**Calculated lattice parameter a, effective electron mass and formation energy for crystals of space group P31m that contain sulfur**

Below are the lattice parameter a, effective electron mass and formation energy of 7 crystals of space group P31m that contain sulfur. We calculated them with PBE+D3(BJ), using the unnamed plane-wave code.

\begin{tabular}{lrrr}
\hline
crystal & a (Å) & electron mass (mₑ) & formation energy (eV/atom) \\
\hline
Hf3SeS5 & 6.28 & 0.531 & -1.632 \\
Hf3Se5S & 6.41 & 0.430 & -1.389 \\
GeSn2Se3S3 & 6.36 & 0.323 & -0.364 \\
Al5GaIn6Se6S6 & 6.56 & 0.196 & -0.618 \\
Ga9In3TeSe2S9 & 6.46 & 0.171 & -0.605 \\
Ga9In3Te2SeS9 & 6.51 & 0.165 & -0.574 \\
Al5GaTl6Se9S3 & 6.71 & 0.099 & -0.373 \\
\hline
\end{tabular}

Of all the crystals here, Al5GaTl6Se9S3 has the largest lattice parameter a: 6.71 Å. At the other end sits Hf3SeS5, with 6.28 Å. Here lattice parameter a and effective electron mass mostly move in opposite directions. A larger lattice parameter a usually comes with a smaller effective electron mass. Compare Hf3Se5S and GeSn2Se3S3. Hf3Se5S has the larger lattice parameter a, 6.41 Å against 6.36 Å. But its effective electron mass, 0.430 mₑ, is larger than the 0.323 mₑ of GeSn2Se3S3. Split the table in two. The 4 crystals that contain gallium have a mean lattice parameter a of 6.56 Å. The others have a mean of 6.35 Å.